## Crystals that contain lanthanum: band gaps

We calculated the band gaps of 11 crystals that contain lanthanum with B3LYP, using Quantum ESPRESSO. The results are shown in the table below. The atomic positions and cell shapes come from an earlier relaxation with PBEsol. The mean atomic mass in the table comes from the formula of each crystal, not from the calculations.

```
crystal           mean atomic mass (u)  band gap (eV)
KLaTi2O6 (Amm2)                   37.0            3.7
KLaTi2O6 (Fm-3m)                  37.0            3.7
LaAlO3 (P3m1)                     42.8            4.4
LaScO3 (P3m1)                     46.4            5.5
LaYO3 (P3m1)                      55.2            6.0
KLaS2 (R-3m)                      60.5            4.0
La2LuYO6 (P3m1)                   63.8            6.0
CsK2La3S6 (C2/m)                  68.3            4.0
LaLuO3 (P3m1)                     72.4            6.1
Cs2KLa3S6 (C2/m)                  76.2            3.9
CsLaS2 (R-3m)                     84.0            3.8
```

It is natural to ask whether the band gap and the mean atomic mass are linked. For the crystals in this table, there is no clear sign that they are. We can split the table into two groups. The 5 crystals that contain potassium have an average band gap of 3.9 eV, and the other crystals average 5.3 eV. Calculations like these cannot show whether all of the crystals can be made, and some of them have so far existed only on paper.